Table of Debye temperature, mean nearest-neighbour distance and Poisson's ratio for crystals of space group C2 that contain nitrogen

For each of 10 crystals of space group C2 that contain nitrogen, the table records the Debye temperature, mean nearest-neighbour distance and Poisson's ratio as calculated with PET-MAD-S 1.6 in UPET.

| crystal | elastic Debye temperature (K) | mean nearest-neighbour distance (Å) | Poisson's ratio |
|---|---|---|---|
| Sc2B3N5 | 892.6 | 1.608 | 0.270 |
| SiGe3Sn2N8 | 565.8 | 1.835 | 0.292 |
| Hf3Ge3N8 | 380.5 | 1.884 | 0.329 |
| Ga4N3F3 | 515.3 | 1.937 | 0.301 |
| Ga3In2N5 | 503.6 | 1.992 | 0.286 |
| ScAlGa2In4N8 | 478.0 | 1.994 | 0.302 |
| Ti2VCN2 | 836.0 | 2.076 | 0.252 |
| Al5Sb2AsN2 | 409.9 | 2.126 | 0.279 |
| Nb2VCN2 | 780.9 | 2.171 | 0.209 |
| TaNb2CN2 | 650.4 | 2.238 | 0.202 |

The Debye temperature and the Poisson's ratio broadly move in opposite directions: where the former is higher, the latter is usually lower. One exception is Sc2B3N5: its Debye temperature of 892.6 K is higher than the 650.4 K of TaNb2CN2, but its Poisson's ratio, 0.270, is higher than that of TaNb2CN2, 0.202. No crystal in the table exceeds the Debye temperature of Sc2B3N5, which is 892.6 K, and none falls below that of Hf3Ge3N8, which is 380.5 K. The 3 crystals that contain carbon have a mean Debye temperature of 755.8 K, against 535.1 K for the others.